# Calculated gap between filled and empty levels, outward shift of the neighbours and maximum shift of a host atom of point defects in crystals that contain sulfur

Calculated values of gap between filled and empty levels, outward shift of the neighbours and maximum shift of a host atom are given below for 8 point defects in crystals that contain sulfur. All were obtained with PBEsol in VASP.

| crystal | crystal structure | defect | gap between filled and empty levels (eV) | mean outward shift of neighbours (Å) | max. shift of a host atom (Å) |
|---|---|---|---|---|---|
| MgCo2S4 | spinel | Co vacancy, cell of 27 atoms | 0.0 | 0.177 | 0.31 |
| Be5SO4 | R3m | Be vacancy (site 1 of 5), cell of 39 atoms | 0.0 | 0.156 | 0.19 |
| GeSnSeS | R3m | Ge vacancy, cell of 27 atoms | 0.0 | 0.119 | 0.20 |
| Zn2SeS | R3m | Se-on-S antisite, cell of 28 atoms | 1.4 | 0.090 | 0.09 |
| Mg2Zn4Te3S3 | P3m1 | Mg vacancy (site 2 of 2), cell of 35 atoms | 0.0 | -0.029 | 0.27 |
| MgZn2S3 | P3m1 | Zn-on-Mg antisite, cell of 24 atoms | 2.2 | -0.080 | 0.10 |
| SiGeS2O2 | C2 | Si-on-Ge antisite (next to 4 O), cell of 24 atoms | 2.3 | -0.124 | 0.22 |
| TeSO6 | R-3 | S-on-Te antisite, cell of 32 atoms | 0.7 | -0.150 | 0.68 |

On the whole, the outward shift of the neighbours is smaller where the gap between filled and empty levels is larger, although the tendency is not strict. The tendency does not hold for the Zn-on-Mg antisite in MgZn2S3 compared with the S-on-Te antisite in TeSO6. With gap between filled and empty levels values of 2.2 eV and 0.7 eV, their outward shifts of the neighbours are -0.080 Å and -0.150 Å, so the outward shift of the neighbours of the Zn-on-Mg antisite in MgZn2S3 is larger.